# Mean nearest-neighbour distance and formation energy across crystals of three elements

Here you will find 9 crystals of three elements, each with its mean nearest-neighbour distance and formation energy as calculated in UPET at the PET-OMat-S level.

```
crystal,structure,mean nearest-neighbour distance (Å),formation energy (eV/atom)
Cr2BiSb,P-6m2,2.78,0.266
In6As5P,Cm,2.64,-0.232
Al4InP5,R3m,2.39,-0.532
PdPtSi,half-Heusler,2.48,-0.689
ZrTa5C6,P-3m1,2.24,-0.704
Al4GaIr5,P4/mmm,2.61,-0.836
V3Al3N8,R3,1.80,-0.859
TiNbS4,Cmmm,2.41,-1.013
Zr2WN3,P-3m1,2.24,-1.178
```

The highest formation energy belongs to Cr2BiSb, and the lowest to Zr2WN3. Crystals with a higher formation energy mostly have a larger mean nearest-neighbour distance as well. Al4InP5 and Al4GaIr5 go against this: Al4InP5 has a formation energy of -0.532 eV/atom and Al4GaIr5 one of -0.836 eV/atom, but the mean nearest-neighbour distance is 2.39 Å for Al4InP5 and 2.61 Å for Al4GaIr5, so that of Al4InP5 is smaller.